Volume per atom and band gap of crystals that contain lead

I calculated the volume per atom and band gap of 13 crystals that contain lead with HSE06 in the unnamed code, and the table below lists the results. Mean atomic masses follow from the formulas alone.

<table>
<tr><th>crystal</th><th>structure</th><th>volume per atom (Å³)</th><th>mean atomic mass (u)</th><th>band gap (eV)</th></tr>
<tr><td>HgPb3Se4</td><td>P-43m</td><td>37.401</td><td>142.26</td><td>0.2</td></tr>
<tr><td>BaHf2PbO6</td><td>Imm2</td><td>14.473</td><td>79.75</td><td>4.9</td></tr>
<tr><td>Pb2TeS</td><td>Pmmm</td><td>30.605</td><td>143.51</td><td>0.7</td></tr>
<tr><td>Ti3Pb2O8</td><td>C2/m</td><td>14.187</td><td>52.77</td><td>3.1</td></tr>
<tr><td>Ba4PbO5</td><td>I4/m</td><td>20.401</td><td>83.65</td><td>3.1</td></tr>
<tr><td>RePbF6</td><td>R-3m</td><td>14.230</td><td>63.42</td><td>3.6</td></tr>
<tr><td>Ge3Pb2C</td><td>P3m1</td><td>24.195</td><td>107.38</td><td>0.0</td></tr>
<tr><td>CdPb3Se4</td><td>Pm-3m</td><td>27.878</td><td>131.24</td><td>0.0</td></tr>
<tr><td>HgPb2Te2Se</td><td>I4/mmm</td><td>32.249</td><td>158.19</td><td>0.0</td></tr>
<tr><td>HfPb2</td><td>Cmcm</td><td>24.951</td><td>197.63</td><td>0.0</td></tr>
<tr><td>PbS</td><td>rock salt</td><td>26.579</td><td>119.63</td><td>0.9</td></tr>
<tr><td>PbSe</td><td>zinc blende</td><td>40.292</td><td>143.09</td><td>1.1</td></tr>
<tr><td>PbF2</td><td>fluorite</td><td>17.576</td><td>81.73</td><td>5.7</td></tr>
</table>

I see a tendency for the band gap to be smaller where the mean atomic mass is higher. I note PbSe as an exception. Against Ge3Pb2C, it has the higher mean atomic mass (143.09 u against 107.38 u), while its band gap is larger (1.1 eV against 0.0 eV). Taking only the 3 crystals that contain oxygen, I get a mean band gap of 3.7 eV. The others give 1.2 eV.